## The band gap, formation energy and effective hole mass of crystals of space group Pm that contain sulfur

For 13 crystals of space group Pm that contain sulfur, we calculated the band gap, formation energy and effective hole mass with r2SCAN in VASP, and the results are listed in the table.

\begin{tabular}{lrrr}
\hline
crystal & band gap (eV) & formation energy (eV/atom) & hole mass (mₑ) \\
\hline
Ge2Sn6Te2Se5S & 1.0 & -0.32 & 0.51 \\
Cd2Ag4GeSnS8 & 0.9 & -0.45 & 0.46 \\
Cd2Pb2TeSe2S & 0.6 & -0.59 & 0.63 \\
Zn3Cd3Te4SeS & 0.7 & -0.61 & 0.24 \\
Cd2Pb6Se5S3 & 0.9 & -0.66 & 0.30 \\
MgCdHg2SeS3 & 0.6 & -0.68 & 0.25 \\
Zn4SeS3 & 2.4 & -0.94 & 0.45 \\
Mg2BeCd2HgS6 & 2.1 & -1.00 & 0.54 \\
Mg3Zn3TeSe3S2 & 1.7 & -1.11 & 0.48 \\
Mg5ZnTeSe3S2 & 2.1 & -1.32 & 0.56 \\
Mg3CdSe2S2 & 2.6 & -1.36 & 0.71 \\
Ba4Ge2Te3Se4S & 1.4 & -1.49 & 0.58 \\
La3Lu4ScS12 & 2.3 & -2.37 & 0.58 \\
\hline
\end{tabular}

Here band gap and formation energy tend to go in opposite directions: where the band gap is larger, the formation energy is mostly lower. The tendency does not hold everywhere. Take Zn4SeS3 and Ba4Ge2Te3Se4S: Zn4SeS3 has the larger band gap, 2.4 eV against 1.4 eV, but its formation energy of −0.94 eV/atom is higher than the −1.49 eV/atom of Ba4Ge2Te3Se4S.